Table of maximum atomic spin moment, outward shift of the neighbours and maximum shift of a host atom for point defects in crystals that contain fluorine

The table covers 11 point defects in crystals that contain fluorine. Each row gives the maximum atomic spin moment, outward shift of the neighbours and maximum shift of a host atom as calculated with PBEsol in GPAW.

| crystal | crystal structure | defect | max. spin moment of an atom (μB) | mean outward shift of neighbours (Å) | max. shift of a host atom (Å) |
|---|---|---|---|---|---|
| SrF2 | fluorite | F vacancy, cell of 23 atoms | 0.03 | 0.02 | 0.0 |
| LuYF6 | Fm-3m | F vacancy, cell of 31 atoms | 0.08 | -0.02 | 0.0 |
| RbKMg2F6 | P4/mmm | F vacancy (site 1 of 3), cell of 29 atoms | 0.04 | 0.01 | 0.0 |
| NaPF6 | R-3 | Na vacancy, cell of 31 atoms | 0.07 | 0.06 | 0.1 |
| NiPtF6 | R-3 | Pt-on-Ni antisite, cell of 32 atoms | 1.62 | 0.06 | 0.1 |
| CsF | rock salt | Cs vacancy, cell of 31 atoms | 0.05 | 0.18 | 0.2 |
| Cs2MnF6 | Fm-3m | F vacancy, cell of 35 atoms | 3.49 | -0.03 | 0.2 |
| MnNiF4 | Cmmm | F vacancy (next to 2 Mn and 1 Ni), cell of 23 atoms | 4.36 | -0.16 | 0.3 |
| AlF3 | Cmcm | Al vacancy (site 2 of 2), cell of 23 atoms | 0.38 | -0.03 | 0.4 |
| MnFe3F8 | Cmmm | F vacancy (site 1 of 3), cell of 23 atoms | 4.45 | -0.40 | 0.5 |
| Cs2PtF6 | Fm-3m | Pt vacancy, cell of 35 atoms | 0.65 | -0.06 | 1.5 |

The Cs vacancy in CsF has the largest outward shift of the neighbours in the table at 0.18 Å, and the F vacancy in MnFe3F8 the smallest outward shift of the neighbours at -0.40 Å. The maximum atomic spin moment and the outward shift of the neighbours tend to move in opposite directions in this table. Compare the Pt-on-Ni antisite in NiPtF6 with the F vacancy in LuYF6: at 1.62 μB against 0.08 μB, the maximum atomic spin moment of the Pt-on-Ni antisite in NiPtF6 is larger, while its outward shift of the neighbours of 0.06 Å is larger than the -0.02 Å of the F vacancy in LuYF6.